The Poisson's ratio, elastic constant C44 and elastic constant C13 of 11 crystals of space group I-4 that contain phosphorus were calculated with GFN1-xTB. The program was tblite. The results are in the table.

```
crystal    Poisson's ratio  C44 (GPa)  C13 (GPa)
In5As4P              0.369      21.33       48.6
In4As2PN             0.364      21.87       51.2
In5SbP4              0.355      26.67       54.2
Ga4InAs4P            0.298      36.78       48.9
Ga5As4P              0.280      38.20       44.4
Al4GaAs4P            0.297      40.96       52.2
Al4SbAsP2            0.307      43.74       58.5
Al5SbP4              0.287      44.44       53.1
Al4GaAsP4            0.277      47.72       53.2
Al4As2PN             0.296      47.97       59.4
Al5AsP4              0.277      48.72       53.6
```

Ga4InAs4P and Al4As2PN are almost alike in Poisson's ratio, with 0.298 and 0.296. In elastic constant C44 they are clearly apart, with 36.78 GPa and 47.97 GPa. Sort the crystals by Poisson's ratio. The elastic constant C44 then mostly falls. So a higher Poisson's ratio tends to mean a lower elastic constant C44. The trend has exceptions. One is Al4SbAsP2. Its Poisson's ratio is 0.307, above the 0.280 of Ga5As4P. But its elastic constant C44, 43.74 GPa, is higher than the 38.20 GPa of Ga5As4P. 4 crystals in the table contain indium. Their mean Poisson's ratio is 0.346. The other crystals have a mean Poisson's ratio of 0.289.

Keep in mind that calculations of this kind cannot tell us whether every crystal here can be made. Some are known only on paper.